Crystals that contain arsenic: densities

We calculated the densities of 17 crystals that contain arsenic with rVV10. The runs were done in Quantum ESPRESSO 7.5. The table shows the results. The calculations do not give the mean atomic mass. The formula does.

| crystal | structure | density (g/cm³) | mean atomic mass (u) |
|---|---|---|---|
| Bi3As | Cm | 8.9 | 175 |
| Sb3As | Cm | 5.9 | 110 |
| LaAs | rock salt | 5.9 | 107 |
| SiPbAs2 | R3m | 5.4 | 96 |
| NbAs | I4_1md | 7.6 | 84 |
| In2AsP | P-4m2 | 5.0 | 84 |
| MoAsBr | P-6m2 | 6.6 | 84 |
| GaAs | wurtzite | 5.0 | 72 |
| AlAs2P | P-3m1 | 3.7 | 52 |
| AlBAs2 | P-6m2 | 3.2 | 47 |
| BAs | Fmm2 | 3.7 | 43 |
| AlB3As2N2 | Pmm2 | 3.5 | 30 |
| B2AsN | P-3m1 | 3.8 | 28 |
| B2AsN | P-4m2 | 4.6 | 28 |
| B3As | Cm | 3.5 | 27 |
| Al2B2AsN3 | P-6m2 | 2.4 | 24 |
| B3AsN2 | P6_3/mmc | 3.0 | 23 |

The density and the mean atomic mass tend to rise together. A higher density mostly goes with a higher mean atomic mass. B2AsN (P-3m1) is an exception. Its density is higher than that of AlBAs2 (3.8 g/cm³ against 3.2 g/cm³). But its mean atomic mass is lower: 28 u against 47 u.

AlBAs2 has heavier atoms, yet it is less dense than B2AsN (P-3m1). The reason is that its atoms take up more room. The volume per atom is 24.4 Å³ for AlBAs2 and 12.0 Å³ for B2AsN (P-3m1). The mean density is 3.5 g/cm³ for the crystals that contain boron. There are 8 of them. The mean for all other crystals is 6.0 g/cm³.